## Crystals of space group Pmn2_1, calculated lattice thermal conductivity at 300 K, minimum direct gap and minimum optical phonon frequency

Listed are 7 crystals of space group Pmn2_1 with their lattice thermal conductivity at 300 K, minimum direct gap and minimum optical phonon frequency, as calculated with r2SCAN in the unnamed plane-wave code.

\begin{tabular}{lrrr}
\hline
crystal & lattice thermal conductivity at 300 K (W/(m K)) & minimum direct gap (eV) & min. optical phonon at Γ (cm⁻¹) \\
\hline
InAlSb2 & 13 & 0.81 & 33.0 \\
ZnCdSe2 & 5 & 1.33 & 35.4 \\
CdZnS2 & 10 & 1.98 & 45.1 \\
ZnBeSe2 & 18 & 2.91 & 69.1 \\
GaAlP2 & 47 & 1.85 & 89.3 \\
InAlN2 & 66 & 1.48 & 106.2 \\
Al2PN & 36 & 0.67 & 108.5 \\
\hline
\end{tabular}

The lattice thermal conductivity at 300 K is highest for InAlN2, at 66 W/(m K), and lowest for ZnCdSe2, at 5 W/(m K). A higher minimum optical phonon frequency generally goes with a higher lattice thermal conductivity at 300 K in this set. An exception: the minimum optical phonon frequency of ZnCdSe2 is higher than that of InAlSb2 (35.4 cm⁻¹ against 33.0 cm⁻¹), whereas its lattice thermal conductivity at 300 K is lower (5 W/(m K) against 13 W/(m K)).